# Effective hole mass and effective electron mass across sheets that contain sulfur

We now look at 8 sheets that contain sulfur. Their effective hole mass and effective electron mass, as given below, come from GLLB-SC calculations carried out in GPAW 26.7.0. All structures had first been relaxed with r2SCAN+D3(BJ), and the calculations were then done on those structures.

```
crystal            form  hole mass (mₑ)  electron mass (mₑ)
HfSeS          3 layers            0.23                0.40
ZrS2           2 layers            0.34                0.56
HfPtSe2S2      2 layers            0.38                0.44
SnSeS          5 layers            0.44                0.37
W2TeSe2S   single layer            0.47                0.42
W2MoSeS5       2 layers            1.06                0.37
WMoSeS3        2 layers            1.18                0.40
WMoSe3S        2 layers            1.37                0.50
```

Knowing the effective electron mass of a crystal here tells us little about its effective hole mass.